**Computed band gaps for crystals that contain tin**

Listed here are 8 crystals that contain tin together with their band gaps, which were computed with PBE using CP2K 2026.2. The calculations start from structures that had already been relaxed with PBEsol. Unlike the other columns, the mean atomic mass is derived from the formula rather than calculated.

```
crystal     structure  mean atomic mass (u)  band gap (eV)
Si2Ge4Sn3C       Imm2                  71.5            0.0
HfWSn2O8         Pmmm                  60.6            0.0
Mn3Fe3Sn2        P4mm                  71.2            0.0
Mn3SnN          Pm-3m                  59.5            0.0
GeSnTe2            Cm                 111.6            0.2
GeSnCO            R3m                  54.8            0.5
CdSnO3            R3c                  55.8            0.8
TiZn2SnO6          R3                  39.3            2.6
```

The band gap and the mean atomic mass tend to move in opposite directions: where the band gap is larger, the mean atomic mass is mostly lower. The tendency does not hold for every pair. GeSnTe2 has the larger band gap (0.2 eV against 0.0 eV for HfWSn2O8), yet its mean atomic mass of 111.6 u is higher than that of HfWSn2O8, at 60.6 u. The 4 crystals that contain oxygen have a mean band gap of 1.0 eV, while the remaining ones average 0.1 eV.